# Values of mean nearest-neighbour distance, band gap and surface energy calculated for films with (11-20) faces

For 9 films with (11-20) faces, the mean nearest-neighbour distance, band gap and surface energy were calculated with LDA. The calculations were performed with VASP, and the results are collected in the table.

| crystal | crystal structure | film | mean nearest-neighbour distance (Å) | band gap (eV) | surface energy (J/m²) |
|---|---|---|---|---|---|
| SnPbTe2(11-20) | R-3m | 6.7 Å | 3.065 | 0.000 | 0.565 |
| SnPbSb2(11-20) | R3m | 4.1 Å | 2.986 | 0.000 | 0.394 |
| MgAl2(11-20) | P-3m1 | 7.4 Å | 2.786 | 0.000 | 0.942 |
| MgAg(11-20) | R-3m | 7.5 Å | 2.777 | 0.000 | 1.039 |
| Li5InTl(11-20) | R3m | 4.6 Å | 2.716 | 0.000 | 0.722 |
| ZnCu(11-20) | R-3m | 6.5 Å | 2.471 | 0.000 | 1.681 |
| Mg4Se3S(11-20) | R3m | 6.2 Å | 2.449 | 2.618 | 0.629 |
| ZnCu3(11-20) | R-3m | 6.4 Å | 2.430 | 0.000 | 1.854 |
| MoP(11-20) | WC type | 8.0 Å | 2.391 | 0.000 | 2.867 |

Of the crystals listed, MoP(11-20) has the highest surface energy (2.867 J/m²) and SnPbSb2(11-20) the lowest surface energy (0.394 J/m²). The mean nearest-neighbour distances and surface energies in the table are broadly anticorrelated: crystals with a larger mean nearest-neighbour distance mostly show a lower surface energy. Counter to this tendency, the surface energy of MgAg(11-20) (1.039 J/m²) is higher than that of Mg4Se3S(11-20) (0.629 J/m²), even though the mean nearest-neighbour distance of MgAg(11-20) is larger (2.777 Å vs 2.449 Å). Comparable values of the mean nearest-neighbour distance are obtained for Mg4Se3S(11-20) and ZnCu3(11-20) (2.449 Å and 2.430 Å). Their surface energies, however, are clearly different: 0.629 J/m² for Mg4Se3S(11-20) and 1.854 J/m² for ZnCu3(11-20).